Listed here are 8 crystals of three elements with their formation energy, volume per atom and c-axis lattice thermal conductivity at 300 K, calculated at the r2SCAN level using the unnamed plane-wave code.

```
crystal,structure,formation energy (eV/atom),volume per atom (Å³),c-axis lattice thermal conductivity at 300 K (W/(m K))
CaWO4,I4_1/a,-2.876,12.989,2.6
MgCd2Te3,P3m1,-0.730,34.757,4.8
Zn3CdSe4,P-4m2,-0.815,24.152,6.1
InCuTe2,P-4m2,-0.363,30.357,7.3
Al2In3As5,I-4m2,-0.470,26.102,10.1
In6SbP5,P3m1,-0.313,27.227,10.2
AlIn2Sb3,P3m1,-0.237,33.193,11.4
AlIn2As3,P3m1,-0.447,26.519,16.2
```

Of the crystals in the table, AlIn2As3 has the highest c-axis lattice thermal conductivity at 300 K (16.2 W/(m K)) and CaWO4 the lowest (2.6 W/(m K)). A higher formation energy usually goes together with a higher c-axis lattice thermal conductivity at 300 K in this table.

The tendency does not hold for In6SbP5 and AlIn2As3. The formation energy is -0.313 eV/atom for In6SbP5 and -0.447 eV/atom for AlIn2As3, so it is higher for In6SbP5, whereas the c-axis lattice thermal conductivity at 300 K of In6SbP5 (10.2 W/(m K)) is lower than that of AlIn2As3 (16.2 W/(m K)). Crystals that contain indium, of which there are 5, average 11.0 W/(m K) in c-axis lattice thermal conductivity at 300 K, while the others average 4.5 W/(m K).